**Calcium vacancies: outward shift of the neighbours, maximum shift of a host atom and defect formation energy**

Calculations with r2SCAN in VASP 6.6.1 supplied the outward shift of the neighbours, maximum shift of a host atom and defect formation energy for the 14 calcium vacancies listed here.

```json
[
  {"crystal": "CaLiN", "crystal structure": "Pnma", "defect": "Ca vacancy, cell of 23 atoms", "mean outward shift of neighbours (Å)": -0.4, "max. shift of a host atom (Å)": 2.30, "defect formation energy (eV)": 4.480},
  {"crystal": "Ca4Sb2O", "crystal structure": "I4/mmm", "defect": "Ca vacancy (10-fold site), cell of 34 atoms", "mean outward shift of neighbours (Å)": 0.3, "max. shift of a host atom (Å)": 0.34, "defect formation energy (eV)": 4.346},
  {"crystal": "Ca2BrN", "crystal structure": "R-3m", "defect": "Ca vacancy, cell of 27 atoms", "mean outward shift of neighbours (Å)": 0.2, "max. shift of a host atom (Å)": 0.23, "defect formation energy (eV)": 5.033},
  {"crystal": "CaCO3", "crystal structure": "R-3c", "defect": "Ca vacancy, cell of 39 atoms", "mean outward shift of neighbours (Å)": 0.1, "max. shift of a host atom (Å)": 0.16, "defect formation energy (eV)": 10.888},
  {"crystal": "Ca3LaSi8", "crystal structure": "P-4m2", "defect": "Ca vacancy (site 2 of 2), cell of 23 atoms", "mean outward shift of neighbours (Å)": 0.0, "max. shift of a host atom (Å)": 0.14, "defect formation energy (eV)": 3.154},
  {"crystal": "CaAg", "crystal structure": "Cmcm", "defect": "Ca vacancy, cell of 23 atoms", "mean outward shift of neighbours (Å)": 0.0, "max. shift of a host atom (Å)": 0.13, "defect formation energy (eV)": 1.989},
  {"crystal": "CaCl2", "crystal structure": "fluorite", "defect": "Ca vacancy, cell of 23 atoms", "mean outward shift of neighbours (Å)": 0.1, "max. shift of a host atom (Å)": 0.11, "defect formation energy (eV)": 2.215},
  {"crystal": "CaCuSb", "crystal structure": "P6_3/mmc", "defect": "Ca vacancy, cell of 23 atoms", "mean outward shift of neighbours (Å)": 0.0, "max. shift of a host atom (Å)": 0.10, "defect formation energy (eV)": 3.423},
  {"crystal": "CaSi2", "crystal structure": "R-3m", "defect": "Ca vacancy, cell of 47 atoms", "mean outward shift of neighbours (Å)": 0.0, "max. shift of a host atom (Å)": 0.10, "defect formation energy (eV)": 1.230},
  {"crystal": "CaPb3", "crystal structure": "Cu3Au type", "defect": "Ca vacancy, cell of 31 atoms", "mean outward shift of neighbours (Å)": -0.1, "max. shift of a host atom (Å)": 0.09, "defect formation energy (eV)": 2.033},
  {"crystal": "CaGa2Sb2", "crystal structure": "R-3m", "defect": "Ca vacancy, cell of 34 atoms", "mean outward shift of neighbours (Å)": 0.0, "max. shift of a host atom (Å)": 0.08, "defect formation energy (eV)": 2.606},
  {"crystal": "CaRh2B2", "crystal structure": "Fddd", "defect": "Ca vacancy, cell of 29 atoms", "mean outward shift of neighbours (Å)": 0.0, "max. shift of a host atom (Å)": 0.07, "defect formation energy (eV)": 3.515},
  {"crystal": "CaN2", "crystal structure": "I4/mmm", "defect": "Ca vacancy, cell of 23 atoms", "mean outward shift of neighbours (Å)": 0.0, "max. shift of a host atom (Å)": 0.05, "defect formation energy (eV)": 0.986},
  {"crystal": "CaB6", "crystal structure": "Pm-3m", "defect": "Ca vacancy, cell of 55 atoms", "mean outward shift of neighbours (Å)": 0.0, "max. shift of a host atom (Å)": 0.01, "defect formation energy (eV)": 2.006}
]
```

Among these crystals, the Ca vacancy in CaLiN has the largest maximum shift of a host atom, at 2.30 Å, and the Ca vacancy in CaB6 the smallest, at 0.01 Å. Broadly speaking, maximum shift of a host atom and defect formation energy increase together in this table. The tendency does not hold everywhere. For the Ca vacancy in CaAg, the maximum shift of a host atom is 0.13 Å, above the 0.07 Å of the Ca vacancy in CaRh2B2, but the defect formation energy of the Ca vacancy in CaAg, 1.989 eV, is lower than that of the Ca vacancy in CaRh2B2, 3.515 eV. Separating out the 3 crystals that contain nitrogen gives an average maximum shift of a host atom of 0.86 Å for this group and 0.12 Å for all others.

The defect energies apply to neutral defects, with atoms exchanged with the pure elements.